### A table of volume per atom and bulk modulus for crystals that contain indium

We calculated the volume per atom and bulk modulus of 19 crystals that contain indium with PET-OMat-S. The calculations used UPET 0.3.1. The table gives the results.

\begin{tabular}{lrrr}
\hline
crystal & structure & volume per atom (Å³) & bulk modulus (GPa) \\
\hline
In2Co3Ni3C2 & P-4m2 & 11.43 & 197 \\
MgAlInO4 & R3m & 11.53 & 154 \\
In2O3 & Fdd2 & 12.79 & 122 \\
Y2Sc2InN5 & C2/m & 13.13 & 165 \\
InRu & CsCl type & 16.93 & 154 \\
LuZnInNi & F-43m & 17.62 & 90 \\
TaInAs & C2 & 19.58 & 92 \\
In2FeS4 & spinel & 21.70 & 69 \\
ScAl6Ga3In2P12 & P1 & 22.19 & 73 \\
Al3Ga4InSbAs7 & Pm & 25.19 & 57 \\
Ga2InAs3 & P6\_3mc & 25.77 & 54 \\
Al2GaIn5As8 & Pm & 27.24 & 53 \\
Al3Ga4InSb4As4 & Pm & 27.54 & 51 \\
GaIn2SbAsP & Pc & 28.75 & 47 \\
Al3In3Sb4P2 & Cm & 29.65 & 47 \\
Al3Ga4InSb8 & Pm & 30.88 & 44 \\
AlGa3In2Sb6 & Cm & 32.21 & 41 \\
In4Sb3P & Amm2 & 33.86 & 41 \\
GaIn2Sb3 & I-4m2 & 34.31 & 37 \\
\hline
\end{tabular}

Volume per atom and bulk modulus mostly run in opposite directions. A larger volume per atom usually comes with a lower bulk modulus. Compare Y2Sc2InN5 with MgAlInO4. The volume per atom of Y2Sc2InN5 is larger, at 13.13 Å³ against 11.53 Å³. But its bulk modulus is higher, at 165 GPa against 154 GPa.